Calculated volume per atom and formation energy of crystals that contain zirconium

This table holds calculated values for 8 crystals that contain zirconium. It gives their volume per atom and formation energy. LDA in VASP 6.6.1 was used.

| crystal | structure | volume per atom (Å³) | formation energy (eV/atom) |
|---|---|---|---|
| Zr3TaSi4 | Pm | 16.416 | −0.8791 |
| ZrTa2Fe | P4/mmm | 16.396 | −0.0420 |
| Li5ZrAs2N | P4/mmm | 14.548 | −0.8701 |
| ZrSi2GeN4O2 | P1 | 13.402 | −1.6974 |
| Zr3Si5C8 | P-4 | 12.149 | 0.0018 |
| Zr4CN3 | Cmmm | 11.865 | −1.9079 |
| ZrNb3O8 | Cmmm | 11.744 | −3.1277 |
| ZrHf3N4 | Imm2 | 11.247 | −2.1709 |

The volume per atom ranges from 11.247 Å³ for ZrHf3N4 to 16.416 Å³ for Zr3TaSi4. The formation energy and the volume per atom tend to rise together. A higher formation energy mostly goes with a larger volume per atom. One exception is Zr3Si5C8. It has a higher formation energy than Zr3TaSi4 (0.0018 eV/atom against −0.8791 eV/atom), but a smaller volume per atom (12.149 Å³ against 16.416 Å³).